Fermi velocity, density, mean nearest-neighbour distance and density of states near the Fermi level of crystals of space group P-4m2

The table below lists the Fermi velocity, density, mean nearest-neighbour distance and density of states near the Fermi level of 11 crystals of space group P-4m2, as calculated with PBE in Quantum ESPRESSO.

| crystal | mean Fermi velocity (×10⁵ m/s) | density (g/cm³) | mean nearest-neighbour distance (Å) | DOS within 0.2 eV of the Fermi level (states/eV per atom) |
|---|---|---|---|---|
| Cu2NF | 3.4 | 5.500 | 1.9587 | 0.338 |
| GaSbP2 | 5.2 | 4.125 | 2.4856 | 0.445 |
| Zr2HF | 3.3 | 5.748 | 2.0734 | 0.497 |
| Cr2HF | 1.5 | 4.803 | 1.8434 | 1.158 |
| Al2AsN | 4.7 | 3.708 | 2.1007 | 0.226 |
| AlSbP2 | 5.0 | 3.457 | 2.4737 | 0.343 |
| Mn2HF | 3.7 | 4.797 | 1.8691 | 0.299 |
| GaSbAs2 | 5.1 | 4.879 | 2.6001 | 0.464 |
| TiAlN2 | 3.0 | 3.699 | 1.9449 | 0.585 |
| V2HF | 2.1 | 4.846 | 1.8237 | 0.757 |
| InAuP2 | 6.1 | 6.704 | 2.4726 | 0.231 |

At the extremes of the table are InAuP2, whose density of 6.704 g/cm³ is the highest density listed, and AlSbP2, whose density of 3.457 g/cm³ is the lowest density. In these data, knowledge of the density gives little indication of the Fermi velocity.

A mean density of 3.621 g/cm³ is found for the 3 crystals that contain aluminium, as against 5.175 g/cm³ for the rest of the table. Although the density of Cr2HF (4.803 g/cm³) is close to that of Mn2HF (4.797 g/cm³), their Fermi velocity differs markedly: 1.5 ×10⁵ m/s against 3.7 ×10⁵ m/s.